Calculations with r2SCAN in VASP provided the maximum gap near the Fermi level and substitution energy for the 15 point defects in crystals that contain selenium in the following table.

| crystal | crystal structure | defect | max. gap near the Fermi level (eV) | substitution energy (eV) |
|---|---|---|---|---|
| CdCu2GeSe4 | I-42m | Ga-doped, cell of 32 atoms | 0.268 | −0.85 |
| NbCu3Se4 | P-43m | Re-doped, cell of 32 atoms | 0.587 | 3.62 |
| Cd2SeS | P-4m2 | Sb-doped, cell of 32 atoms | 0.785 | 2.65 |
| Pb6Te5Se | P-3m1 | Bi-doped, cell of 36 atoms | 0.834 | 1.35 |
| HfCu2Se3 | C2/m | I-doped, cell of 24 atoms | 0.883 | 1.81 |
| MnBi2Se4 | C2/m | Pb-doped, cell of 28 atoms | 0.950 | −0.16 |
| Sn3Se5S | – | Cl-doped, sheet, cell of 27 atoms | 1.169 | −0.69 |
| Zn2TeSe | P-4m2 | Cl-doped, cell of 32 atoms | 1.428 | 1.39 |
| InCuSiSe4 | I-4 | Al-doped, cell of 35 atoms | 1.484 | −0.57 |
| In4SeS3 | Pm | N-doped, cell of 32 atoms | 1.533 | 3.18 |
| Mg2Cd3Se5 | I-4m2 | As-doped, cell of 50 atoms | 1.577 | 2.44 |
| Zn4TeSe3 | P-43m | P-doped, cell of 32 atoms | 1.707 | 1.27 |
| Na3SbSeS3 | R3m | Ti-doped, cell of 32 atoms | 2.071 | −2.25 |
| MgZnSe2 | P3m1 | Al-doped, cell of 36 atoms | 2.155 | 1.21 |
| BeSe | zinc blende | Au-doped, cell of 54 atoms | 2.465 | 3.31 |

Among these crystals, the highest substitution energy belongs to Re-doped NbCu3Se4, at 3.62 eV, and the lowest to Ti-doped Na3SbSeS3, at −2.25 eV. No clear connection between maximum gap near the Fermi level and substitution energy appears in these data.

Defect energies refer to neutral defects, with atoms exchanged with the pure elements.